### Properties of crystals of space group C2/m: densities of states near the Fermi level

The table below lists the densities of states near the Fermi level of 10 crystals of space group C2/m, calculated with optB88-vdW in CP2K. The calculations start from structures previously relaxed with PBE. As a quantity determined by the formula, the mean atomic mass is not among the calculated results.

| crystal | DOS within 0.2 eV of the Fermi level (states/eV per atom) | mean atomic mass (u) |
|---|---|---|
| Ti4NbN5 | 0.439 | 35.4 |
| TaNbAl6 | 0.137 | 54.5 |
| ZrHfCo4Si4 | 0.509 | 61.8 |
| WMoSi4 | 0.087 | 65.4 |
| NbW2Si6 | 0.254 | 69.9 |
| CaLaCu4Ge4 | 0.324 | 72.4 |
| Ti3Mo4 | 1.099 | 75.3 |
| WP2 | 0.309 | 81.9 |
| Hf4CN3 | 0.270 | 96.0 |
| W4Mo | 0.502 | 166.3 |

A trend linking the mean atomic mass to the density of states near the Fermi level cannot be discerned among these values. Among these crystals, Ti3Mo4 shows the highest density of states near the Fermi level (1.099 states/eV per atom), while WMoSi4 shows the lowest (0.087 states/eV per atom).